Computed defect formation energy and density of states near the Fermi level of selected point defects in crystals that contain titanium

For 16 point defects in crystals that contain titanium, the defect formation energy and density of states near the Fermi level were calculated with VASP 6.6.1 at the r2SCAN level. The results are given in the table.

| crystal | crystal structure | defect | defect formation energy (eV) | DOS within 0.4 eV of the Fermi level (states/eV per atom) |
|---|---|---|---|---|
| TiNbC2 | R-3m | Ti-on-Nb antisite, cell of 28 atoms | -0.7 | 0.28 |
| HfTiTa2Si8 | Pm | Si vacancy (site 5 of 8), cell of 23 atoms | -0.5 | 0.28 |
| ZrTiN2 | P4/mmm | O interstitial, cell of 33 atoms | -0.4 | 0.40 |
| TiNbGe4 | F222 | O interstitial, cell of 37 atoms | -0.3 | 0.35 |
| ZrTiNO | R3m | Ti-on-Zr antisite, cell of 28 atoms | 0.0 | 0.41 |
| Ti3Al8Mo | Imm2 | Ti-on-Al antisite (site 1 of 8), cell of 24 atoms | 0.1 | 0.53 |
| TiNbB4 | P6/mmm | Nb-on-Ti antisite, cell of 54 atoms | 1.1 | 0.25 |
| ZrTi3Si8 | Amm2 | Ti-on-Si antisite (next to 4 Si, 2 Ti and 2 Zr), cell of 36 atoms | 1.3 | 0.35 |
| HfTiCN | R3m | C-on-N antisite, cell of 28 atoms | 1.8 | 0.27 |
| TiW | CsCl type | Ti vacancy, cell of 31 atoms | 1.9 | 0.98 |
| Ti3AlN4 | P-43m | Al vacancy, cell of 31 atoms | 2.0 | 0.47 |
| ZrHfTi2N4 | C2/m | Zr vacancy, cell of 31 atoms | 2.0 | 0.31 |
| Ti2AlCu | Pmmm | Cu vacancy, cell of 31 atoms | 2.0 | 0.87 |
| HfTi4N5 | R-3m | Hf vacancy, cell of 39 atoms | 2.1 | 0.37 |
| TiTaAl6 | Cmmm | Ti vacancy, cell of 31 atoms | 2.4 | 0.27 |
| TiNbCN | P-6m2 | N vacancy (next to 1 Nb and 4 Ti), cell of 35 atoms | 3.6 | 0.45 |

The extremes of the density of states near the Fermi level are given by the Ti vacancy in TiW with 0.98 states/eV per atom at the upper end and by the Nb-on-Ti antisite in TiNbB4 with 0.25 states/eV per atom at the lower end. The defect formation energy and the density of states near the Fermi level appear to be unrelated within this set.

The energies given are for neutral defects, with atoms taken from or given to the pure elements.